The table below lists the maximum atomic spin moment, elastic constant C11 and shear modulus of 6 crystals of three elements. All values were calculated with PBEsol in the unnamed code.

| crystal | structure | max. spin moment of an atom (μB) | C11 (GPa) | shear modulus (GPa) |
|---|---|---|---|---|
| Fe2PdPt5 | I4/mmm | 3.264 | 398.2 | 90.8 |
| Mn3AlCo4 | Im-3m | 2.563 | 319.5 | 118.3 |
| FeRu2Pb | Heusler | 3.139 | 282.4 | 75.1 |
| MnZnF6 | Fm-3m | 2.477 | 197.1 | 36.1 |
| Mn3CdGe2 | P6/mmm | 2.334 | 171.6 | 61.9 |
| Li3CrS4 | P-43m | 0.875 | 31.1 | 5.2 |

In the shear modulus column, the top value is found for Mn3AlCo4 and the bottom value for Li3CrS4, 118.3 GPa and 5.2 GPa respectively. Crystals with a higher shear modulus tend to have a higher elastic constant C11 as well. The shear modulus of Mn3AlCo4 is higher than that of Fe2PdPt5, 118.3 GPa compared with 90.8 GPa, and still its elastic constant C11 is lower: 319.5 GPa for Mn3AlCo4, 398.2 GPa for Fe2PdPt5.